### Table of electron affinity and band gap for films with (110) faces

The values of electron affinity and band gap in this table are calculated, not measured. They come from PBEsol runs in VASP 6.6.1 for 11 films with (110) faces. The geometries used here come from an earlier relaxation with PBE.

| crystal | crystal structure | film | electron affinity (eV) | band gap (eV) |
|---|---|---|---|---|
| CaHF(110) | half-Heusler | 7.7 Å | 0.92 | 4.02 |
| SiC(110) | zinc blende | 6.2 Å, H-capped | 2.79 | 2.34 |
| Na5La3Lu2O10(110) | – | 8 Å, Lu at the surface | 2.28 | 2.10 |
| AlAs(110) | zinc blende | 4.1 Å | 3.77 | 1.91 |
| AgGaS2(110) | I-42d | 6.1 Å | 4.17 | 1.86 |
| Si5Te2S8(110) | – | 10 Å, Te at the surface | 4.18 | 1.63 |
| Li3Sb(110) | Fm-3m | 18.5 Å | 3.06 | 0.88 |
| Si(110) | diamond | 11.6 Å, H-capped | 3.78 | 0.88 |
| In2SbAs(110) | – | 9 Å, As at the surface | 4.22 | 0.56 |
| YSc2InN4(110) | – | 10 Å, In at the surface | 3.92 | 0.37 |
| In5Sb3P2(110) | – | 12 Å, P at the surface | 4.52 | 0.25 |

The band gap tends to fall as the electron affinity rises. Some crystals do not follow this. Compare AgGaS2(110) with Li3Sb(110). The electron affinity of AgGaS2(110) is larger, at 4.17 eV versus 3.06 eV. Its band gap, at 1.86 eV versus 0.88 eV, is larger all the same. The mean band gap is 0.39 eV for the 3 crystals that contain indium. It is 1.95 eV for the remaining ones. The band gap ranges from 0.25 eV for In5Sb3P2(110) to 4.02 eV for CaHF(110).